For 7 crystals that contain arsenic, the mean nearest-neighbour distances were calculated with optB88-vdW using Quantum ESPRESSO, and the results are collected in the table below. It should be kept in mind that the mean atomic mass follows from the formula and is therefore not an outcome of the calculations.

```
crystal     structure  mean atomic mass (u)  mean nearest-neighbour distance (Å)
SbAsTeSe2         R3m                 96.44                               2.8201
In2AgAsSe2      I-4m2                 95.06                               2.6562
In3As2P         I-4m2                 87.55                               2.6313
Sc2AgAsSe2      I-4m2                 71.77                               2.6019
AlIn2As3        I-4m2                 80.23                               2.5803
MoAs        NiAs type                 85.44                               2.5644
Al3As2P         I-4m2                 43.63                               2.4364
```

In most cases, a larger mean nearest-neighbour distance is accompanied by a higher mean atomic mass. Compared with MoAs, Sc2AgAsSe2 has the larger mean nearest-neighbour distance (2.6019 Å against 2.5644 Å) and nevertheless the lower mean atomic mass (71.77 u against 85.44 u), contrary to the tendency. The largest mean nearest-neighbour distance in the table belongs to SbAsTeSe2, at 2.8201 Å, while the smallest is that of Al3As2P, at 2.4364 Å.